All 9 point defects in crystals that contain tin in the table were run with MACE-MPA-0+D3(BJ) in MACE, and the columns give change in volume per atom, distance to the site's neighbours and substitution energy.

```
crystal     crystal structure                                                              defect  change in volume (%)  mean distance to neighbours (Å)  substitution energy (eV)
TiSnSe4                  P3m1                                          Ga-doped, cell of 24 atoms                  0.53                             2.66                       2.3
HfSnO4                   Cmmm  Y-doped, −0.8% biaxial strain in the (010) plane, cell of 24 atoms                  2.21                             2.20                       2.7
Mg4Si3SnN8                 C2                                          Ga-doped, cell of 32 atoms                  1.89                             1.96                       2.9
GeSnN2                   Ima2                                          In-doped, cell of 32 atoms                 -0.30                             2.32                       0.2
Cu2ZnSnS4                 I-4                                          Rh-doped, cell of 32 atoms                 -2.20                             2.28                       1.3
SnS2                   P6_3mc                                          Cl-doped, cell of 24 atoms                  1.17                             2.75                      -0.4
Sn2SeS3                  Imm2                                          As-doped, cell of 24 atoms                  0.07                             2.67                       1.4
Sn4Se7S                  P3m1                                          Sb-doped, cell of 36 atoms                 -1.08                             2.98                       1.2
Sn4Se3S5                   Cm                                          Cl-doped, cell of 24 atoms                  1.14                             2.76                      -0.8
```

Of all entries, Sb-doped Sn4Se7S shows the largest distance to the site's neighbours, 2.98 Å, and Ga-doped Mg4Si3SnN8 the smallest, 1.96 Å. There is a tendency for substitution energy and distance to the site's neighbours to move in opposite directions: where the substitution energy is higher, the distance to the site's neighbours is usually smaller. Compare Ga-doped TiSnSe4 with Rh-doped Cu2ZnSnS4: Ga-doped TiSnSe4 has the higher substitution energy, 2.3 eV against 1.3 eV, while its distance to the site's neighbours of 2.66 Å is larger than the 2.28 Å of Rh-doped Cu2ZnSnS4. The 4 crystals that contain selenium have a mean distance to the site's neighbours of 2.77 Å, the others one of 2.30 Å. All defects here are neutral, with energies given for atoms exchanged with the pure elements.